Ionisation energy and band gap computed for films that contain silicon

For 14 films that contain silicon, ionisation energy and band gap were computed at the PBE0@PBE level with GPAW, as listed below. Structures were relaxed beforehand with PBE.

```
crystal         crystal structure                   film  ionisation energy (eV)  band gap (eV)
SiGe6(100)                   C2/m       16.3 Å, H-capped                   5.089           1.85
Si3Ge(11-20)                 P3m1        7.8 Å, H-capped                   5.544           2.97
ZnSiN2(11-20)                 R3m                  9.2 Å                   6.800           3.18
SiGe5(100)                  I-4m2        4.0 Å, H-capped                   5.718           3.28
Si5Ge(11-20)                 P3m1        3.9 Å, H-capped                   5.857           3.51
Si2GeN4(010)               P2_1/m                  6.0 Å                   7.408           3.56
MgSiN2(100)                Pna2_1                  5.3 Å                   6.118           4.23
Si5S2O8(0001)                   –  9 Å, S at the surface                   8.368           4.90
LaNbSi2O8(100)              I-4m2                 10.4 Å                   8.497           5.00
Si2N2O(010)                Cmc2_1                 11.1 Å                   7.908           5.28
Si2CN4(100)                  Aea2                 11.1 Å                   7.833           5.87
MgSiO3(0001)                  R-3                  9.2 Å                   6.862           6.23
SiO2(100)                  rutile                 16.9 Å                  10.312           7.27
SiCO4(010)                     Cc                  7.8 Å                  10.343           8.53
```

SiCO4(010) has the largest band gap in the table, 8.53 eV, and SiGe6(100) the smallest, 1.85 eV. As a rule, the entries with larger band gaps also show higher ionisation energies. Compare MgSiO3(0001) with Si5S2O8(0001): band gap 6.23 eV and 4.90 eV, ionisation energy 6.862 eV and 8.368 eV. Here the larger band gap comes with the lower ionisation energy. Another case is Si5Ge(11-20) against ZnSiN2(11-20). The band gap is 3.51 eV for Si5Ge(11-20) and 3.18 eV for ZnSiN2(11-20), so Si5Ge(11-20) has the larger band gap. Its ionisation energy, however, is lower, at 5.857 eV compared with 6.800 eV for ZnSiN2(11-20).